## Band gaps for a set of crystals with the wurtzite structure

This table holds calculated band gaps for 19 crystals with the wurtzite structure. The method is PBE0, the program PySCF 2.15.1. These calculations use structures previously relaxed with PBE. The mean atomic mass is not a calculated result but follows from the formula.

```
crystal  mean atomic mass (u)  band gap (eV)
HgSe                   139.78           0.00
CdTe                   120.00           1.96
GaSb                    95.74           0.99
CdSe                    95.69           1.92
GeSn                    95.67           0.27
CuI                     95.22           2.72
AlSb                    74.37           2.22
CdS                     72.23           2.62
ZnSe                    72.18           2.70
CuBr                    71.72           2.05
SnC                     65.36           2.99
SiGe                    50.36           1.64
GaP                     50.35           2.74
CuCl                    49.50           2.33
ZnS                     48.72           3.78
GaN                     41.87           3.53
AlP                     28.98           3.46
AlN                     20.49           6.27
SiC                     20.05           4.00
```

The mean atomic mass mostly falls as the band gap rises: a larger band gap tends to mean a lower mean atomic mass. One exception is CuI. Its band gap is larger than that of SiGe, 2.72 eV against 1.64 eV, but its mean atomic mass is higher, 95.22 u against 50.36 u. CdTe is a further exception: its band gap is larger than that of GeSn (1.96 eV against 0.27 eV), yet its mean atomic mass is higher (120.00 u against 95.67 u). The largest band gap in the table belongs to AlN, 6.27 eV, the smallest to HgSe, 0.00 eV.